**Computed lattice parameter a and density for crystals of space group I4/mcm that contain selenium**

This report covers 6 crystals of space group I4/mcm that contain selenium. Their lattice parameter a and density were obtained from r2SCAN calculations carried out in the unnamed code and are given in the following table.

| crystal | a (Å) | density (g/cm³) |
|---|---|---|
| ZnPbSe2 | 7.4981 | 7.56 |
| PbSe2 | 6.4770 | 7.41 |
| GaInSe2 | 8.1207 | 5.45 |
| InTlSe2 | 8.1778 | 6.87 |
| GaTlSe2 | 8.1340 | 6.72 |
| TlSe | 8.1462 | 8.01 |

Of the crystals in the table, TlSe has the highest density, at 8.01 g/cm³, and GaInSe2 the lowest, at 5.45 g/cm³. A comparison of lattice parameter a and density across the table reveals no clear trend. GaInSe2 and InTlSe2 have nearly the same lattice parameter a (8.1207 Å and 8.1778 Å) but clearly different values of density (5.45 g/cm³ and 6.87 g/cm³).